Computed elastic constant C12 and formation energy for selected crystals that contain mercury

The values in the table were not taken from experiment but calculated with MACE-MPA-0 in MACE 0.3.16: they gave the elastic constant C12 and formation energy of 10 crystals that contain mercury.

```
crystal	structure	C12 (GPa)	formation energy (eV/atom)
TaHg3	Cu3Au type	99.5	0.49
MgHgPb2As4	I-4	38.4	0.03
Hg2SeS	R-3m	47.8	-0.01
Hg2AsBr	R-3m	42.4	-0.08
Hg2BiBr	R-3m	34.9	-0.12
HgSnSe2	R-3m	45.0	-0.27
HgPt2S3	P-3m1	54.3	-0.35
ZnHgPbS3	P3m1	33.9	-0.38
Zn2CdHgS4	P3m1	43.0	-0.57
Lu2HgS4	spinel	51.0	-1.53
```

At one end of the range stood TaHg3, with a formation energy of 0.49 eV/atom, the highest formation energy in the table. At the other end stood Lu2HgS4, with −1.53 eV/atom. Sorting the crystals by formation energy left their elastic constant C12 values in no recognisable order. Averaged over the 5 crystals that contain sulfur, the formation energy was −0.57 eV/atom. The remaining crystals averaged 0.01 eV/atom.